Formation energy, mean nearest-neighbour distance and density across crystals that contain indium

Below you'll find 18 crystals that contain indium with their formation energy, mean nearest-neighbour distance and density. These are calculated values. The method was r2SCAN+rVV10, run in VASP 6.6.1. The mean atomic mass is simply taken from the composition.

\begin{tabular}{lrrrr}
\hline
crystal & mean atomic mass (u) & formation energy (eV/atom) & mean nearest-neighbour distance (Å) & density (g/cm³) \\
\hline
In2SbP (P4mm) & 95.6 & 0.05 & 2.7722 & 6.2 \\
InN (rock salt) & 64.4 & -0.04 & 2.3228 & 8.5 \\
InAlSb2 (P-4m2) & 96.3 & -0.20 & 2.7170 & 5.0 \\
InB2N3 (Fmm2) & 29.7 & -0.72 & 1.5592 & 4.6 \\
GaInN2 (P3m1) & 53.1 & -0.38 & 1.9928 & 6.6 \\
InGe2SbSe5 (P3m1) & 86.3 & -0.33 & 2.7088 & 5.8 \\
GaIn7GeSe7 (P3m1) & 93.7 & -0.47 & 2.6312 & 5.5 \\
GaIn7WSe7 (P3m1) & 100.6 & -0.29 & 2.6008 & 6.1 \\
Al4GaInN6 (P3m1) & 31.4 & -1.24 & 1.9075 & 4.6 \\
In4GeTe6S (P-3m1) & 110.8 & -0.33 & 2.8815 & 6.2 \\
ScInN2 (P4/mmm) & 46.9 & -1.11 & 2.2854 & 6.5 \\
InGe2SbTe5 (R3m) & 113.3 & -0.15 & 2.9028 & 6.3 \\
LiInTe2 (P3m1) & 94.2 & -0.65 & 2.7942 & 5.3 \\
LiIn2Pt (Heusler) & 107.9 & -0.59 & 2.8262 & 10.3 \\
InBAsN (P3m1) & 53.6 & -0.10 & 2.1268 & 5.5 \\
InCu7O4 (P2/m) & 52.0 & -0.51 & 1.8897 & 6.2 \\
GaInSb2 (P3m1) & 107.0 & -0.16 & 2.6998 & 5.6 \\
In3B3P2N4 (P3m1) & 41.2 & 0.02 & 1.7981 & 5.3 \\
\hline
\end{tabular}

Crystals with a larger mean nearest-neighbour distance mostly have a higher mean atomic mass as well. It is a tendency, not a strict rule. Against this, LiInTe2 has a larger mean nearest-neighbour distance than GaInSb2 (2.7942 Å against 2.6998 Å). Its mean atomic mass, 94.2 u, is lower than that of GaInSb2, 107.0 u. InGe2SbTe5 has the largest mean nearest-neighbour distance in the table, at 2.9028 Å. InB2N3 has the smallest, at 1.5592 Å.